Computed distance to the site's neighbours and change in volume per atom of some point defects in crystals that contain nickel

Calculations with PET-MAD-S 1.6 in UPET give the distance to the site's neighbours and change in volume per atom of the 8 point defects in crystals that contain nickel collected in the table.

| crystal | crystal structure | defect | mean distance to neighbours (Å) | change in volume (%) |
|---|---|---|---|---|
| MnFeNi | P3m1 | 25% Cr | 2.45 | 1.2 |
| NiPdSi2 | P2_1/m | As-doped, cell of 32 atoms | 2.46 | 1.0 |
| Ti3NiS6 | R-3 | 16.7% Pt | 2.48 | 1.2 |
| Ni4W | I4/m | 25% Mo | 2.53 | -0.1 |
| NiSi | P2_13 | 25% Au | 2.60 | 12.5 |
| Zr2Ni | I4/mcm | 25% Ag | 2.83 | 3.6 |
| Al5Ni | C2/m | 3.33% Ge, +4.5% biaxial strain in the (001) plane | 2.85 | 0.1 |
| ScNi | P4/mmm | 6.25% Pt, +3% biaxial strain in the (001) plane | 2.97 | 0.5 |

Of all the crystals listed, ScNi with 6.25% Pt has the largest distance to the site's neighbours (2.97 Å) and MnFeNi with 25% Cr the smallest (2.45 Å). Ordering the crystals by distance to the site's neighbours does not bring any evident order to their change in volume per atom.